Crystals that contain cobalt compared by densities of states near the Fermi level

The table below lists the densities of states near the Fermi level of 9 crystals that contain cobalt, as calculated with WC in FLEUR. The crystal structures had been relaxed beforehand with another method, r2SCAN. Note the difference in kind: the mean atomic mass comes from the formula, not from the calculations.

```
crystal,DOS within 0.2 eV of the Fermi level (states/eV per atom),mean atomic mass (u)
TaVCo6 (P-6m2),0.910,73
ZrCo2 (cubic Laves),1.268,70
Co3PtSi2Ge2 (Pm),0.407,72
Mn2AlCo4Ge (P4/mmm),0.409,56
TaNbCo3Ru3 (P-4m2),1.115,94
Co5RuW2 (Amm2),0.889,95
Co3Si (P6_3/mmc),1.099,51
ScCo3B2 (P6/mmm),0.509,41
CoPtO2 (R-3m),0.190,72
```

Knowing the mean atomic mass of a crystal in this table tells us little about its density of states near the Fermi level. TaVCo6 and Co3PtSi2Ge2 have nearly the same mean atomic mass (73 u and 72 u), but clearly different density of states near the Fermi level (0.910 states/eV per atom and 0.407 states/eV per atom).

These calculations cannot tell us whether every crystal listed can be made in practice, and several exist only on paper.